For 8 crystals of space group P6_3/mmc, the formation energy, band gap, minimum optical phonon frequency and maximum zone-centre phonon frequency without LO shift were calculated with rVV10 in the unnamed code and are given below.

| crystal | formation energy (eV/atom) | band gap (eV) | min. optical phonon at Γ (cm⁻¹) | max. phonon at Γ, no LO shift (cm⁻¹) |
|---|---|---|---|---|
| MoSe2 | −0.594 | 0.787 | 23.8 | 331 |
| B3PN2 | −0.107 | 0.000 | −369.9 | 1519 |
| ReTe2 | 0.265 | 0.000 | 20.6 | 207 |
| MoTe2 | −0.180 | 0.683 | 22.8 | 273 |
| WTe2 | 0.027 | 0.799 | 20.9 | 231 |
| InSe | −0.478 | 0.000 | 16.5 | 211 |
| MoS2 | −0.969 | 0.829 | 29.4 | 446 |
| B3SbN2 | 1.430 | 0.000 | −461.2 | 1208 |

In the series MoS2 0.829 eV, MoSe2 0.787 eV, MoTe2 0.683 eV, one element moves down its group, and the band gap falls at each step. A higher minimum optical phonon frequency mostly goes with a larger band gap. Compare MoSe2 and WTe2: minimum optical phonon frequency 23.8 cm⁻¹ and 20.9 cm⁻¹, band gap 0.787 eV and 0.799 eV. Despite the higher minimum optical phonon frequency, MoSe2 has the smaller band gap. The mean band gap is 0.766 eV for the 3 crystals that contain molybdenum and 0.160 eV for all others. A similar minimum optical phonon frequency does not imply a similar band gap: ReTe2 has 20.6 cm⁻¹ and 0.000 eV, WTe2 has 20.9 cm⁻¹ and 0.799 eV.

Negative entries in the phonon table denote imaginary frequencies. They indicate that the structure is not stable in this form.